### Crystals of two elements compared by density of states near the Fermi level and Fermi velocity

This table summarises the density of states near the Fermi level and Fermi velocity of 8 crystals of two elements. The values are not measured but were calculated with PBE+D4 in CP2K. The geometries were not optimised in this step, having previously been relaxed with PBE. The column of mean atomic mass is obtained from the formula of each crystal rather than from the calculations.

| crystal | structure | mean atomic mass (u) | DOS within 0.2 eV of the Fermi level (states/eV per atom) | mean Fermi velocity (×10⁵ m/s) |
|---|---|---|---|---|
| LaZn | CsCl type | 102 | 1.02 | 4.2 |
| LaSe | rock salt | 109 | 0.53 | 8.0 |
| InHg | R-3m | 158 | 0.44 | 11.9 |
| LuGa3 | Cu3Au type | 96 | 0.38 | 8.1 |
| LiAg | I4_1/amd | 57 | 0.32 | 8.9 |
| Ag3Au | Cu3Au type | 130 | 0.27 | 10.7 |
| AlCu | Pmmn | 45 | 0.25 | 8.4 |
| LaBi | rock salt | 174 | 0.16 | 6.2 |

At the extremes of the table are LaZn, whose density of states near the Fermi level of 1.02 states/eV per atom is the highest density of states near the Fermi level listed, and LaBi, whose density of states near the Fermi level of 0.16 states/eV per atom is the lowest density of states near the Fermi level. Comparing the density of states near the Fermi level with the Fermi velocity across the table reveals no consistent pattern.